Below are calculated values of band gaps for 16 crystals that contain gallium. The calculations used PBE0@PBE in GPAW. All calculations start from structures that had been relaxed with r2SCAN. The mean atomic mass needs no calculation. The formula fixes it.

| crystal | structure | band gap (eV) | mean atomic mass (u) |
|---|---|---|---|
| Al5Ga3As8 | P3m1 | 2.3 | 58.97 |
| GaInS3 | Cc | 3.1 | 56.14 |
| GaInHgSe4 | I-4 | 2.3 | 100.15 |
| Al2GaInN4 | I-4 | 3.9 | 36.82 |
| Ga2SeS | Pmn2_1 | 3.0 | 62.62 |
| AlGa2As3 | I-4m2 | 2.2 | 65.20 |
| AlGa4InN6 | P3 | 3.6 | 42.06 |
| GaIn2AsP2 | Imm2 | 1.8 | 72.71 |
| GaAs | R-3m | 1.3 | 72.32 |
| Y2GaInO6 | R3 | 5.2 | 45.83 |
| Al4GaP5 | Imm2 | 2.9 | 33.25 |
| AlGaIn2S6 | R3 | 2.5 | 51.87 |
| GaAlN2 | Cm | 5.0 | 31.18 |
| GaInAsP | Pmm2 | 1.6 | 72.61 |
| Ga5InAs5P | Cm | 1.8 | 72.42 |
| AlGa2As2P | Cm | 2.7 | 57.87 |

Crystals with a larger band gap mostly have a lower mean atomic mass. The tendency has exceptions. GaInHgSe4 and GaAs do not fit the tendency. The band gap is 2.3 eV for GaInHgSe4 and 1.3 eV for GaAs. The mean atomic mass is 100.15 u for GaInHgSe4 and 72.32 u for GaAs, so the mean atomic mass of GaInHgSe4 is higher. The mean band gap is 4.2 eV for the 3 crystals that contain nitrogen. It is 2.5 eV for the remaining ones.